Results for sheets that contain sulfur: minimum direct gap and electron affinity

Calculations with r2SCAN+rVV10 in VASP yield the minimum direct gap and electron affinity of 11 sheets that contain sulfur, which the table collects. Before these calculations, the structures were relaxed with r2SCAN+D3(BJ).

| crystal | form | minimum direct gap (eV) | electron affinity (eV) |
|---|---|---|---|
| Bi2Te2S | parallel, Te over S | 0.92 | 4.56 |
| ZrHf3Se3S5 | single layer | 1.14 | 5.18 |
| ZrSnS4 | 2 layers | 1.24 | 6.36 |
| ZrHfS4 | 3 layers | 1.45 | 5.29 |
| Zr3Se2S4 | 2 layers | 1.61 | 5.29 |
| MoS2 | single layer | 1.82 | 4.36 |
| WMo3S8 | single layer | 1.83 | 4.29 |
| WS2 | 2 layers | 1.94 | 3.95 |
| Cu2WS4 | 2 layers | 2.12 | 4.16 |
| PtSn2S6 | single layer | 2.22 | 4.90 |
| GaS | 2 layers | 2.62 | 3.62 |

Of the crystals in the table, ZrSnS4 has the largest electron affinity, 6.36 eV, and GaS the smallest electron affinity, 3.62 eV. In most cases, where the electron affinity is larger, the minimum direct gap is smaller. Zr3Se2S4 and Bi2Te2S go against this tendency: Zr3Se2S4 has the larger electron affinity of the two (5.29 eV against 4.56 eV), yet its minimum direct gap, 1.61 eV, is larger than that of Bi2Te2S, 0.92 eV. PtSn2S6 and WMo3S8 form a second exception: PtSn2S6 has the larger electron affinity (4.90 eV against 4.29 eV), yet its minimum direct gap is larger (2.22 eV against 1.83 eV). The 4 crystals that contain zirconium have a mean electron affinity of 5.53 eV, the others one of 4.26 eV.